For 6 crystals that contain thallium, the table gives the c-axis lattice thermal conductivity at 300 K, elastic constant C13 and entropy at 298 K as calculated with PET-OMAD-S in UPET.

<table>
<tr><th>crystal</th><th>c-axis lattice thermal conductivity at 300 K (W/(m K))</th><th>C13 (GPa)</th><th>entropy at 298 K (J/(K·mol of atoms))</th></tr>
<tr><td>RbTlO2</td><td>3</td><td>46</td><td>32</td></tr>
<tr><td>NaTlO2</td><td>4</td><td>38</td><td>27</td></tr>
<tr><td>InTlS2</td><td>1</td><td>36</td><td>41</td></tr>
<tr><td>YTlS2</td><td>1</td><td>33</td><td>40</td></tr>
<tr><td>YTlSe2</td><td>1</td><td>29</td><td>46</td></tr>
<tr><td>YTlTe2</td><td>1</td><td>26</td><td>50</td></tr>
</table>

The highest elastic constant C13 belongs to RbTlO2 (46 GPa), the lowest elastic constant C13 to YTlTe2 (26 GPa). In most cases, a crystal whose elastic constant C13 is higher has a lower entropy at 298 K. RbTlO2 and NaTlO2 run against this tendency. RbTlO2 has the higher elastic constant C13, 46 GPa against 38 GPa, but its entropy at 298 K, 32 J/(K·mol of atoms), is higher than the 27 J/(K·mol of atoms) of NaTlO2. Averaged over the 3 crystals that contain yttrium, the elastic constant C13 is 29 GPa. Averaged over the others, it is 40 GPa. Along YTlS2 33 GPa, YTlSe2 29 GPa, YTlTe2 26 GPa, the elastic constant C13 drops at each step as one element is replaced by the next in its group.